Overview of mean nearest-neighbour distance, transverse speed of sound, band gap and shear modulus for crystals that contain germanium

The table below lists the mean nearest-neighbour distance, transverse speed of sound, band gap and shear modulus of 10 crystals that contain germanium, all calculated with r2SCAN in the unnamed code.

| crystal | structure | mean nearest-neighbour distance (Å) | transverse speed of sound (km/s) | band gap (eV) | shear modulus (GPa) |
|---|---|---|---|---|---|
| Ca3GeAs | Pm-3m | 2.9617 | 2.80 | 0.000 | 21 |
| Ge7C | P-43m | 2.2316 | 3.33 | 0.000 | 61 |
| TiRuGe | P4/nmm | 2.5858 | 2.78 | 0.000 | 59 |
| Si6Ge2Sn3C | P3 | 2.2575 | 3.59 | 0.183 | 56 |
| SiGe2Sn | P-4m2 | 2.4862 | 3.09 | 0.287 | 47 |
| Si7Ge | P-43m | 2.3642 | 4.96 | 0.589 | 67 |
| Ti4NiPt3Ge4 | P-43m | 2.4938 | 2.81 | 0.809 | 73 |
| Ca2Ge | antifluorite | 3.1058 | 3.13 | 0.822 | 27 |
| ZrGeO4 | Cmmm | 1.9356 | 4.51 | 1.986 | 115 |
| SiGe3O8 | P2/m | 1.8328 | 5.32 | 3.175 | 164 |

On the whole, the mean nearest-neighbour distance and the shear modulus move in opposite directions: a larger mean nearest-neighbour distance tends to come with a lower shear modulus. The trend breaks for Ti4NiPt3Ge4 and Si6Ge2Sn3C. Ti4NiPt3Ge4 has a mean nearest-neighbour distance of 2.4938 Å and Si6Ge2Sn3C one of 2.2575 Å, yet the shear modulus is 73 GPa for Ti4NiPt3Ge4 and 56 GPa for Si6Ge2Sn3C, so higher for Ti4NiPt3Ge4. TiRuGe and SiGe2Sn also go against the trend: the mean nearest-neighbour distance of TiRuGe is larger (2.5858 Å against 2.4862 Å), yet its shear modulus is higher (59 GPa against 47 GPa).